Computed density, maximum zone-centre phonon frequency without LO shift and lattice parameter c for crystals of space group I-42d that contain selenium

Here are the density, maximum zone-centre phonon frequency without LO shift and lattice parameter c I calculated for 9 crystals of space group I-42d that contain selenium, using r2SCAN as implemented in the unnamed plane-wave code.

```
crystal,density (g/cm³),"max. phonon at Γ, no LO shift (cm⁻¹)",c (Å)
CuBSe2,5.7,578.6,9.673
AlAgSe2,4.9,360.2,10.931
HfSe2,5.6,241.4,10.987
GaAgSe2,5.6,240.0,10.998
AlCuSe2,4.8,367.0,11.046
LiInSe2,4.4,344.0,11.733
InAgSe2,5.6,206.9,11.875
MgHgSe2,5.7,287.8,12.194
TlAgSe2,6.7,174.9,12.272
```

Of all the crystals in the table, TlAgSe2 has the largest lattice parameter c, at 12.272 Å, while CuBSe2 has the smallest, at 9.673 Å. The maximum zone-centre phonon frequency without LO shift and the lattice parameter c broadly run against each other here, so that a higher maximum zone-centre phonon frequency without LO shift usually comes with a smaller lattice parameter c. Not every pair fits, though. AlCuSe2 has a maximum zone-centre phonon frequency without LO shift of 367.0 cm⁻¹ and HfSe2 one of 241.4 cm⁻¹, so AlCuSe2 is the one with the higher maximum zone-centre phonon frequency without LO shift, and still its lattice parameter c of 11.046 Å is larger than the 10.987 Å of HfSe2.